With PET-OMat-S in UPET, the surface energy and mean nearest-neighbour distance were calculated for 12 films with (010) faces that contain molybdenum, and the table collects the results.

| crystal | crystal structure | film | surface energy (J/m²) | mean nearest-neighbour distance (Å) |
|---|---|---|---|---|
| Ta2Mo2AsP3(010) | Cm | 6.6 Å | 2.23 | 2.4486 |
| NbW2Mo3(010) | Cmm2 | 4.5 Å | 2.71 | 2.5835 |
| Ta2NbWMo2(010) | Cmm2 | 9.2 Å | 2.51 | 2.7292 |
| Ti3MoN2(010) | Imm2 | 4.2 Å | 1.78 | 2.0024 |
| Ba3MoO6(010) | C2/m | 6.0 Å | 0.50 | 2.1338 |
| WMo(010) | Cmme | 8.9 Å | 2.99 | 2.6684 |
| CrMo(010) | Cmmm | 8.5 Å | 2.69 | 2.5109 |
| Ti3MoCN(010) | Imm2 | 4.2 Å | 1.82 | 2.0218 |
| MoSi2C3(010) | Imm2 | 4.8 Å | 1.66 | 1.8243 |
| TaWMo3(010) | Cm | 4.5 Å | 2.74 | 2.5337 |
| TiMo(010) | Cmmm | 11.6 Å | 1.95 | 2.6674 |
| W5Mo(010) | Cmmm | 9.0 Å | 3.11 | 2.6787 |

- In the table, the highest surface energy belongs to W5Mo(010) (3.11 J/m²) and the lowest surface energy to Ba3MoO6(010) (0.50 J/m²).
- On the whole, the mean nearest-neighbour distance rises with the surface energy, though not in every case.
- The tendency does not hold for CrMo(010) and TiMo(010): the surface energy of CrMo(010) is higher (2.69 J/m² against 1.95 J/m²), but its mean nearest-neighbour distance, 2.5109 Å, is smaller than that of TiMo(010), 2.6674 Å.
- A further exception is TaWMo3(010). Its surface energy of 2.74 J/m² is higher than that of Ta2NbWMo2(010) (2.51 J/m²), yet its mean nearest-neighbour distance of 2.5337 Å is smaller than the 2.7292 Å of Ta2NbWMo2(010).